### Table of density of states near the Fermi level and density for crystals of two elements

Here we give the density of states near the Fermi level and density of 6 crystals of two elements. The values come from WC calculations in SIESTA. The mean atomic mass needs no calculation. The formula fixes it.

```
crystal    structure  mean atomic mass (u)  DOS within 0.2 eV of the Fermi level (states/eV per atom)  density (g/cm³)
TaAs     zinc blende                   128                                                        1.1             9.00
TiS        NiAs type                    40                                                        0.6             4.58
GaP        rock salt                    50                                                        0.5             4.98
RhSn       NiAs type                   111                                                        0.4             9.56
InBi          P4/nmm                   162                                                        0.3             8.96
RuB4            Pnnm                    29                                                        0.2             5.85
```

Knowing the density of states near the Fermi level of a crystal here does not tell us much about its mean atomic mass. TaAs has the highest density of states near the Fermi level in the table, 1.1 states/eV per atom. RuB4 has the lowest, 0.2 states/eV per atom.